Listed are 16 crystals of three elements together with their formation energy, mean nearest-neighbour distance, density and minimum direct gap. The values were calculated in GPAW 26.7.0 with r2SCAN.

| crystal | structure | formation energy (eV/atom) | mean nearest-neighbour distance (Å) | density (g/cm³) | minimum direct gap (eV) |
|---|---|---|---|---|---|
| HfSiO4 | P4/mmm | -2.4900 | 2.06 | 7.9 | 0.546 |
| Pb2SeS | R-3m | -0.6763 | 3.02 | 7.8 | 0.622 |
| GaTlTe2 | I4/mcm | -0.4580 | 2.85 | 7.0 | 0.824 |
| Sn2PbTe3 | P-3m1 | -0.3357 | 3.19 | 6.9 | 0.404 |
| Ge4SnC | P2_1 | 0.3115 | 2.19 | 5.8 | 0.712 |
| GaIn2Sb3 | Cc | -0.2316 | 2.71 | 5.6 | 0.189 |
| ZnIn2Se4 | Aem2 | -0.7486 | 2.52 | 5.3 | 1.394 |
| SiGe4Sn | P2_1 | 0.0425 | 2.45 | 5.0 | 0.253 |
| MgZn2O3 | I-4m2 | -2.0271 | 1.97 | 4.8 | 1.972 |
| Si3Ge5Sn2 | Imm2 | 0.0549 | 2.45 | 4.7 | 0.612 |
| MgCu2S2 | I4/mmm | -0.4962 | 2.51 | 4.6 | 0.734 |
| YAlAs2 | P3m1 | -0.8264 | 2.54 | 3.9 | 1.764 |
| Al4As3P | P-4m2 | -0.6608 | 2.43 | 3.4 | 1.805 |
| Mg2FeH6 | Fm-3m | -0.3161 | 1.70 | 2.9 | 2.466 |
| MgHF | P4/nmm | -1.9070 | 2.10 | 2.6 | 2.047 |
| K5NaSe3 | P-62m | -1.1157 | 3.07 | 2.3 | 1.641 |

With 7.9 g/cm³, HfSiO4 shows the highest density of the set, while K5NaSe3, with 2.3 g/cm³, shows the lowest. For most pairs of crystals in the table, the one with the larger minimum direct gap has the lower density. An exception is GaTlTe2 compared with SiGe4Sn: its minimum direct gap is larger, 0.824 eV against 0.253 eV, yet its density, 7.0 g/cm³, is higher than the 5.0 g/cm³ of SiGe4Sn.